For 7 crystals of space group I-42m that contain nitrogen, the lattice parameter a, band gap and effective electron mass were calculated with PBE. The program used was VASP 6.6.1. The table below shows the results.

```
crystal	a (Å)	band gap (eV)	electron mass (mₑ)
GaAl3N4	4.438	3.315	0.304
AlIn2BN4	4.469	0.793	0.137
AlGaIn2N4	4.736	0.654	0.098
K2Li2HfTiN4	5.177	2.001	0.727
ScAlIn2N4	4.883	1.552	0.230
Al4As3N	5.406	0.679	0.155
YAlIn2N4	5.030	1.090	0.190
```

The lattice parameter a is largest for Al4As3N, at 5.406 Å, and smallest for GaAl3N4, at 4.438 Å. Knowing the band gap of a crystal in this table does not tell us much about its lattice parameter a.